Surface energy and mean nearest-neighbour distance of films with (110) faces that contain arsenic

The values in this table were calculated, not taken from elsewhere: surface energy and mean nearest-neighbour distance for 6 films with (110) faces that contain arsenic, from PET-OMAD-S+D3(BJ) runs in UPET.

```
crystal       crystal structure    film  surface energy (J/m²)  mean nearest-neighbour distance (Å)
BAs(110)            zinc blende  11.9 Å                    2.1                                 2.03
InAs(110)           zinc blende  17.2 Å                    0.8                                 2.60
NbAs(110)                I4_1md   4.9 Å                    2.5                                 2.60
ZnSnAs2(110)              I-42d   6.2 Å                    0.9                                 2.47
NbAs2(110)                 C2/m   6.2 Å                    2.1                                 2.58
GaAs(110)           zinc blende   4.0 Å                    0.8                                 2.40
```

In this table the mean nearest-neighbour distance and the surface energy showed no clear relation. A close pair in mean nearest-neighbour distance was InAs(110) and NbAs2(110), at 2.60 Å and 2.58 Å. Their surface energy was not close at all: 0.8 J/m² and 2.1 J/m².